Below you find the densities of states near the Fermi level for 6 crystals that contain antimony. The numbers are calculated values. We used rev-vdW-DF2 in CP2K. The crystal structures were relaxed beforehand with a different method, PBE+D3(BJ). Mean atomic mass comes straight from the chemical formula, not from the calculations.

\begin{tabular}{lrr}
\hline
crystal & mean atomic mass (u) & DOS within 0.2 eV of the Fermi level (states/eV per atom) \\
\hline
TaBi2SbCl2 (P-6m2) & 132 & 0.4 \\
InBSbN (Cm) & 65 & 0.3 \\
TaSbAs2Cl2 (P-6m2) & 87 & 0.5 \\
WSbBr (P-6m2) & 129 & 0.7 \\
GaSbTe3 (R3m) & 115 & 0.3 \\
TaSbP2Cl2 (P-6m2) & 73 & 0.6 \\
\hline
\end{tabular}

Sort the crystals by the density of states near the Fermi level, and the mean atomic mass shows no clear pattern.